### Calculated minimum optical phonon frequency and lattice parameter a for crystals of space group Amm2 that contain platinum

Using UPET and PET-MAD-S 1.6, we determined the minimum optical phonon frequency and lattice parameter a of 9 crystals of space group Amm2 that contain platinum. The table summarizes these results.

```
crystal    min. optical phonon at Γ (cm⁻¹)   a (Å)
Nb2PtW                              −67.11  4.3576
Zr5Hf5Pt6                           −31.85  5.3933
Pd2Pt4Si3                            38.58  3.5743
Pd2Pt4Ge3                            39.16  3.6367
PdPtGe                               40.21  3.6260
PdPtSi                               43.96  3.6076
Pt3Ru7                               62.81  4.3503
PtWMo2                               77.36  4.1057
PtRu2W                              101.23  3.8492
```

The minimum optical phonon frequency and the lattice parameter a did not follow each other in any evident way. The 4 crystals that contain palladium had a mean lattice parameter a of 3.6111 Å, compared with 4.4112 Å for the others.

Negative entries in the phonon frequency table stood for imaginary frequencies. These indicated that the structure, as given, was not a stable form.